For 13 crystals that contain aluminium, the volume per atom and band gap were computed at the PBE+D3 level in CP2K and are listed here. Unlike the other columns, the mean atomic mass followed directly from the formula.

| crystal | structure | volume per atom (Å³) | mean atomic mass (u) | band gap (eV) |
|---|---|---|---|---|
| AlGaIn2Sb4 | P-4m2 | 32.7 | 102 | 0.00 |
| Al2PN | R3m | 15.0 | 25 | 0.00 |
| Al3GaAs2N2 | R3m | 16.1 | 41 | 0.00 |
| Zn2Al3 | Immm | 15.5 | 42 | 0.00 |
| Al3B2Sb4As | Imm2 | 23.8 | 66 | 0.00 |
| Al3As2N | Imm2 | 18.0 | 41 | 0.00 |
| AlB5As6 | P-62m | 19.7 | 44 | 0.44 |
| AlGa2As3 | I-4m2 | 23.3 | 65 | 0.71 |
| Ba2Al2HgO6 | R-3m | 17.2 | 57 | 1.02 |
| AlGaH6 | Imma | 11.9 | 13 | 1.15 |
| Al2GaInP4 | Pm | 21.9 | 45 | 1.35 |
| Al4C3 | R-3m | 11.4 | 21 | 1.41 |
| Li2AlGaO4 | C2/m | 8.5 | 22 | 4.61 |

AlGaIn2Sb4 came out with the largest volume per atom, 32.7 Å³, while Li2AlGaO4 had the smallest volume per atom, 8.5 Å³. On the whole, the mean atomic mass tended to be higher where the volume per atom was larger. AlB5As6 and Ba2Al2HgO6 went against the tendency. The volume per atom was larger for AlB5As6 (19.7 Å³) than for Ba2Al2HgO6 (17.2 Å³), while the mean atomic mass of AlB5As6 (44 u) was lower than that of Ba2Al2HgO6 (57 u). Some of these crystals exist only on paper, and calculations of this kind do not tell whether they can be made.